Here we have 18 crystals of space group R3, and the table gives their elastic constant C12, mean nearest-neighbour distance and elastic constant C13 as we calculate them with r2SCAN in the unnamed plane-wave code. The formula alone fixes the mean atomic mass, so that column needs no calculation.

| crystal | mean atomic mass (u) | C12 (GPa) | mean nearest-neighbour distance (Å) | C13 (GPa) |
|---|---|---|---|---|
| Hg6Se5S | 136 | 44.19 | 2.625 | 36 |
| Ir4SiGe3 | 127 | 185.87 | 2.521 | 191 |
| Cd6Se5S | 92 | 45.10 | 2.610 | 38 |
| Zn6Se5S | 68 | 50.53 | 2.404 | 38 |
| ScFeBi2O6 | 61 | 107.41 | 2.053 | 40 |
| Co3IrSi4 | 60 | 172.51 | 2.323 | 173 |
| TaNbAg2O6 | 59 | 131.20 | 2.011 | 119 |
| LaScFeBiO6 | 54 | 122.47 | 2.084 | 70 |
| Na2TaNbO6 | 42 | 80.59 | 2.005 | 78 |
| ScGa2InO6 | 40 | 171.11 | 1.973 | 129 |
| Y3AlO6 | 39 | 148.99 | 2.034 | 95 |
| LuSc2AlO6 | 39 | 161.90 | 1.991 | 121 |
| Si11Sn | 36 | 49.77 | 2.370 | 33 |
| MgHfAl2O6 | 35 | 168.50 | 1.904 | 96 |
| ScAlGaInO6 | 35 | 168.44 | 1.963 | 127 |
| Sc3InO6 | 35 | 158.80 | 2.071 | 120 |
| Si13Sn | 35 | 49.23 | 2.367 | 41 |
| Si11Ge | 32 | 51.49 | 2.355 | 34 |

Ir4SiGe3 has the highest elastic constant C13 in the table, 191 GPa, and Si11Sn has the lowest, 33 GPa. When the elastic constant C13 goes up, the elastic constant C12 mostly goes up with it. Si13Sn breaks this: its elastic constant C13 is 41 GPa against 34 GPa for Si11Ge, so it has the higher elastic constant C13, yet its elastic constant C12 of 49.23 GPa is lower than the 51.49 GPa of Si11Ge. The same thing happens with Hg6Se5S and Si11Sn. Going from Si11Sn to Hg6Se5S, the elastic constant C13 rises from 33 GPa to 36 GPa, and still the elastic constant C12 of Hg6Se5S, at 44.19 GPa, is lower than the 49.77 GPa of Si11Sn. Group the 3 crystals that contain selenium together, and their mean elastic constant C13 comes to 37 GPa. The rest come to 98 GPa.